## Crystals that contain antimony and their maximum atomic spin moment, density of states near the Fermi level and degree of spin polarisation near the Fermi level

The maximum atomic spin moment, density of states near the Fermi level and degree of spin polarisation near the Fermi level shown here for 12 crystals that contain antimony were not measured but calculated, with r2SCAN as implemented in VASP. The calculations used structures that had previously been relaxed with PBEsol. The mean atomic mass required no calculation of the crystal and was obtained from the formula alone.

| crystal | max. spin moment of an atom (μB) | mean atomic mass (u) | DOS within 0.2 eV of the Fermi level (states/eV per atom) | degree of spin polarisation (%) |
|---|---|---|---|---|
| AlFe3Ni3Sb (Amm2) | 2.59 | 61.54 | 0.74 | 48.4 |
| FeSbTe2S2 (P-6m2) | 2.12 | 82.82 | 0.57 | 6.4 |
| EuPdSb (P6_3/mmc) | 6.39 | 126.71 | 1.70 | 80.9 |
| MnCrSbP (P3m1) | 2.97 | 64.92 | 0.43 | 15.9 |
| BaTi2Sb2S (P4/mmm) | 0.96 | 84.77 | 0.55 | 46.1 |
| Mn2Au2SbAs (P4mm) | 3.95 | 116.75 | 0.38 | 5.4 |
| Mn2NiAuSb2 (R3m) | 4.19 | 101.51 | 0.17 | 88.3 |
| SrMn2Sb2 (P-3m1) | 4.02 | 88.20 | 0.57 | 21.4 |
| Mn2SbAs (P-6m2) | 3.36 | 76.64 | 0.49 | 10.1 |
| SmSbTe (P4/nmm) | 5.15 | 133.24 | 1.24 | 67.7 |
| VMnSbAs (P3m1) | 3.27 | 75.64 | 0.56 | 19.9 |
| CaMn2Sb2 (P-3m1) | 3.97 | 78.69 | 0.68 | 30.4 |

A tendency was apparent for the maximum atomic spin moment to be larger in crystals whose mean atomic mass was higher. This did not hold for BaTi2Sb2S and VMnSbAs. The mean atomic mass of BaTi2Sb2S, 84.77 u, exceeded that of VMnSbAs, 75.64 u, but the maximum atomic spin moment of BaTi2Sb2S was smaller, at 0.96 μB against 3.27 μB. Another exception involved FeSbTe2S2 and MnCrSbP. Although FeSbTe2S2 had the higher mean atomic mass, at 82.82 u against 64.92 u for MnCrSbP, its maximum atomic spin moment of 2.12 μB was smaller than the 2.97 μB found for MnCrSbP.